# Crystals of four elements and their calculated elastic constant C13, volume per atom and density

Calculations with MACE 0.3.16 at the MACE-MPA-0 level supply the elastic constant C13, volume per atom and density of the 15 crystals of four elements assembled in the table. Unlike the other entries, the mean atomic mass is taken from the formula rather than from the calculations.

| crystal | structure | C13 (GPa) | volume per atom (Å³) | mean atomic mass (u) | density (g/cm³) |
|---|---|---|---|---|---|
| LaYCu2Sb4 | P4mm | 49.85 | 24.173 | 105.2 | 7.2 |
| SrLi3AuSb2 | R3m | 19.35 | 22.395 | 78.4 | 5.8 |
| Zr3Al3Cu2Pt | P-62m | 95.67 | 17.268 | 75.2 | 7.2 |
| NbAlCoRh | P4mm | 164.14 | 13.997 | 70.4 | 8.4 |
| Ba2TaFeO6 | P4/mmm | 92.93 | 13.944 | 60.7 | 7.2 |
| Mn3Cu3SbP2 | P-6 | 40.23 | 14.243 | 59.9 | 7.0 |
| Ag2ReMoO6 | R-3 | 113.51 | 12.288 | 59.4 | 8.0 |
| BaCaCd2O4 | P4/mmm | 6.01 | 16.548 | 58.3 | 5.8 |
| Al3In2As3N2 | R3m | 62.85 | 20.105 | 56.3 | 4.7 |
| LiSn2BiO6 | P4/mmm | 94.14 | 13.400 | 54.9 | 6.8 |
| Sr2ZrHfO6 | P4mm | 82.69 | 14.566 | 54.1 | 6.2 |
| Zr5NbC3N3 | P3m1 | 156.19 | 12.362 | 52.3 | 7.0 |
| Zr2VMoN4 | P4mm | 140.93 | 11.230 | 48.2 | 7.1 |
| KNbSO2 | P4mm | 31.58 | 19.541 | 39.2 | 3.3 |
| CaPbC2O6 | R-3 | 51.64 | 13.969 | 36.7 | 4.4 |

Of the crystals in the table, NbAlCoRh has the highest elastic constant C13, at 164.14 GPa, while BaCaCd2O4 has the lowest, at 6.01 GPa. Taken together, the entries show the volume per atom falling as the elastic constant C13 grows in most cases, so that a higher elastic constant C13 mostly goes with a smaller volume per atom.

One departure from the trend concerns Zr3Al3Cu2Pt and CaPbC2O6. Although the elastic constant C13 of Zr3Al3Cu2Pt is higher, at 95.67 GPa compared with 51.64 GPa, its volume per atom is larger, 17.268 Å³ against 13.969 Å³. A similar exception appears for LaYCu2Sb4 and BaCaCd2O4. Here LaYCu2Sb4 shows the higher elastic constant C13 (49.85 GPa versus 6.01 GPa), and yet the volume per atom of LaYCu2Sb4, 24.173 Å³, is larger than the 16.548 Å³ obtained for BaCaCd2O4. A mean elastic constant C13 of 36.48 GPa is found for the 3 crystals that contain antimony, whereas the others reach an average of 91.02 GPa.